We calculate the maximum shift of a host atom and outward shift of the neighbours of 12 point defects in crystals that contain sulfur with LDA, using GPAW, and collect the values in the table below.

```
crystal    crystal structure                                                      defect  max. shift of a host atom (Å)  mean outward shift of neighbours (Å)
Al2SeS                 P-6m2         Al vacancy (next to 1 Al and 3 S), cell of 31 atoms                           1.24                                  -0.6
Pt3Se5S                    –  Pt vacancy (next to 2 S and 4 Se), sheet, cell of 26 atoms                           2.14                                  -0.3
Zn3CdSe3S                R3m                                Cd vacancy, cell of 31 atoms                           0.29                                  -0.3
NbWS4                      –                         Nb vacancy, sheet, cell of 35 atoms                           0.13                                  -0.1
W2MoS6                     –            W vacancy (site 1 of 2), sheet, cell of 26 atoms                           0.06                                   0.0
HfS2                       –                         Hf vacancy, sheet, cell of 35 atoms                           0.07                                   0.0
ZrSiS                 P4/nmm                                Zr vacancy, cell of 23 atoms                           0.10                                   0.0
MoS2                       –                         Mo vacancy, sheet, cell of 35 atoms                           0.08                                   0.1
HfSeS                      –                         Hf vacancy, sheet, cell of 35 atoms                           0.26                                   0.1
Li2S            antifluorite                                Li vacancy, cell of 47 atoms                           0.16                                   0.1
Al2GaInS6                 R3           In-on-Al antisite (site 1 of 2), cell of 30 atoms                           0.17                                   0.1
NbS2                       –                          S vacancy, sheet, cell of 35 atoms                           0.43                                   0.4
```

The maximum shift of a host atom ranges from 0.06 Å for the W vacancy in W2MoS6 to 2.14 Å for the Pt vacancy in Pt3Se5S. In this table, the maximum shift of a host atom does not follow the outward shift of the neighbours in any clear way. For the crystals that contain selenium, 4 in number, the mean maximum shift of a host atom is 0.98 Å, while the remaining crystals average 0.15 Å.